The following table gives mean nearest-neighbour distance and band gap for each of 9 sheets that contain lead, as calculated at the vdW-DF-cx level in SIESTA.

| crystal | form | mean nearest-neighbour distance (Å) | band gap (eV) |
|---|---|---|---|
| CdPb2Br6 | single layer | 2.862 | 3.18 |
| PbBr2 | single layer | 3.052 | 2.96 |
| PbI2 | single layer | 3.242 | 2.71 |
| PbIBr | 2 layers | 3.121 | 2.60 |
| Sn3PbO4 | single layer | 2.241 | 2.53 |
| PbIF | 2 layers | 2.838 | 1.91 |
| GePb3Se4 | single layer | 2.762 | 1.32 |
| Ge3Pb5Se8 | single layer | 2.719 | 1.25 |
| Ge3PbSe4 | single layer | 2.619 | 1.24 |

The largest band gap in the table belongs to CdPb2Br6, at 3.18 eV, and the smallest to Ge3PbSe4, at 1.24 eV. When the crystals are compared pairwise, the one with the larger band gap mostly has the larger mean nearest-neighbour distance too. Not every pair follows the rule. For CdPb2Br6 the band gap is 3.18 eV and for PbI2 it is 2.71 eV, yet the mean nearest-neighbour distance of CdPb2Br6 (2.862 Å) is smaller than that of PbI2 (3.242 Å). If the table is split into the 3 crystals that contain selenium and the remainder, the mean band gap is 1.27 eV in the first group and 2.65 eV in the second.